The Young's modulus, minimum optical phonon frequency and bulk modulus of 16 crystals of four elements were calculated with rigid-ion Morse in LAMMPS 22 Jul 2025 and are gathered in the table that follows.

```json
[
  {"crystal": "TiSiSn2O8", "structure": "P-1", "Young's modulus (GPa)": 317, "min. optical phonon at Γ (cm⁻¹)": 154, "bulk modulus (GPa)": 235.7},
  {"crystal": "SrCaGe2O6", "structure": "P4/mmm", "Young's modulus (GPa)": 292, "min. optical phonon at Γ (cm⁻¹)": 144, "bulk modulus (GPa)": 206.9},
  {"crystal": "SrTiFe2O6", "structure": "R3", "Young's modulus (GPa)": 197, "min. optical phonon at Γ (cm⁻¹)": 143, "bulk modulus (GPa)": 167.3},
  {"crystal": "ZrSi2SnO8", "structure": "I-4m2", "Young's modulus (GPa)": 267, "min. optical phonon at Γ (cm⁻¹)": 134, "bulk modulus (GPa)": 235.1},
  {"crystal": "TiSi2GeO8", "structure": "Immm", "Young's modulus (GPa)": 343, "min. optical phonon at Γ (cm⁻¹)": 121, "bulk modulus (GPa)": 280.5},
  {"crystal": "BaFe2SnO6", "structure": "R3", "Young's modulus (GPa)": 177, "min. optical phonon at Γ (cm⁻¹)": 116, "bulk modulus (GPa)": 147.6},
  {"crystal": "Ba2ZrTiO6", "structure": "P4/mmm", "Young's modulus (GPa)": 243, "min. optical phonon at Γ (cm⁻¹)": 105, "bulk modulus (GPa)": 170.7},
  {"crystal": "Ba2Zr2Ge3O12", "structure": "R-3", "Young's modulus (GPa)": 147, "min. optical phonon at Γ (cm⁻¹)": 95, "bulk modulus (GPa)": 152.4},
  {"crystal": "Ba3Zr2TiO9", "structure": "P4/mmm", "Young's modulus (GPa)": 257, "min. optical phonon at Γ (cm⁻¹)": 83, "bulk modulus (GPa)": 174.5},
  {"crystal": "Ba4ZrSnO8", "structure": "C2/m", "Young's modulus (GPa)": 133, "min. optical phonon at Γ (cm⁻¹)": 82, "bulk modulus (GPa)": 105.6},
  {"crystal": "AlCuSn2O6", "structure": "R3", "Young's modulus (GPa)": 179, "min. optical phonon at Γ (cm⁻¹)": 82, "bulk modulus (GPa)": 163.6},
  {"crystal": "Zn4SiGeO8", "structure": "P3m1", "Young's modulus (GPa)": 100, "min. optical phonon at Γ (cm⁻¹)": 49, "bulk modulus (GPa)": 115.5},
  {"crystal": "Ba7CaSn8O24", "structure": "Pm-3m", "Young's modulus (GPa)": 228, "min. optical phonon at Γ (cm⁻¹)": 36, "bulk modulus (GPa)": 154.5},
  {"crystal": "SrCaTi2O6", "structure": "Fm-3m", "Young's modulus (GPa)": 253, "min. optical phonon at Γ (cm⁻¹)": -96, "bulk modulus (GPa)": 173.0},
  {"crystal": "SiGe2SnO8", "structure": "P2/m", "Young's modulus (GPa)": 345, "min. optical phonon at Γ (cm⁻¹)": -118, "bulk modulus (GPa)": 271.0},
  {"crystal": "SrMgTi2O6", "structure": "Fm-3m", "Young's modulus (GPa)": 251, "min. optical phonon at Γ (cm⁻¹)": -172, "bulk modulus (GPa)": 170.5}
]
```

Sorting the table by bulk modulus shows the Young's modulus changing in the same direction in most cases, if not in all. Among the crystals that break the pattern are SrTiFe2O6 and Ba7CaSn8O24, where a higher bulk modulus for SrTiFe2O6 (167.3 GPa against 154.5 GPa) goes with a lower Young's modulus (197 GPa against 228 GPa). The 5 crystals that contain silicon have a mean bulk modulus of 227.6 GPa, while the remaining ones average 162.4 GPa. Imaginary phonon frequencies are written as negative numbers in this table, and any such entry means that the structure is not stable in this form. The calculations leave open whether all of these crystals can be prepared, and some of them exist only as computed structures.